The table lists the band gaps of 7 crystals of space group P3m1, calculated with HSE06 in VASP 6.6.1. Before these calculations, the structures had been relaxed using r2SCAN. Mean atomic masses in the table follow from the formulas and are not outputs of the calculations.

\begin{tabular}{lrr}
\hline
crystal & band gap (eV) & mean atomic mass (u) \\
\hline
Al5BP6 & 1.64 & 27.6 \\
Ca3SiSe & 1.47 & 45.5 \\
AlGaInP3 & 2.01 & 50.7 \\
Al2In4PN5 & 0.00 & 51.2 \\
Mg2ZnCdSe4 & 2.35 & 67.8 \\
AlGaIn4As6 & 0.61 & 83.8 \\
Mg2ZnCdTe4 & 2.04 & 92.1 \\
\hline
\end{tabular}

No consistent trend connects the mean atomic mass with the band gap in this table. AlGaInP3 and Al2In4PN5 have nearly the same mean atomic mass (50.7 u and 51.2 u) but clearly different values of the band gap, at 2.01 eV and 0.00 eV.